# Computed values for crystals that contain cadmium: effective hole mass and band gap

What follows is a table of 14 crystals that contain cadmium. The effective hole mass and band gap given for each were calculated in CP2K 2026.2 with rev-vdW-DF2.

```
crystal            hole mass (mₑ)  band gap (eV)
Cd5PbSe3S3 (P3m1)             0.4            0.8
BaCdTeO (Cmcm)                0.3            0.8
CdSnS2 (P-4m2)                0.8            0.7
Cd2Pb2SeS3 (P3m1)             0.9            1.1
CdPSe3 (R-3)                  0.9            1.0
CdGe2I6 (P-3m1)               1.2            2.0
Zn2Cd2Te3Se (R3m)             0.1            0.3
Ca2CdC3N6 (C2/m)              1.1            2.8
CdZnS2 (P-4m2)                0.3            1.2
CaCd2C3N6 (C2/m)              1.3            2.5
ZnCd4HgS6 (Pm)                0.2            0.6
CdPb4Te4Se (R3m)              0.3            0.6
Zn2Cd2SeS3 (P3m1)             0.3            0.9
CdF2 (fluorite)               2.7            2.8
```

Among the 3 crystals that contain tellurium, the mean band gap is 0.6 eV. The remaining crystals have a mean of 1.5 eV. On the whole, the effective hole mass is larger where the band gap is larger. This is a tendency, not a strict law. Exceptions exist, and CdZnS2 and CdSnS2 provide one. Although CdZnS2 has the larger band gap of the two, 1.2 eV against 0.7 eV, its effective hole mass of 0.3 mₑ is smaller than that of CdSnS2, 0.8 mₑ.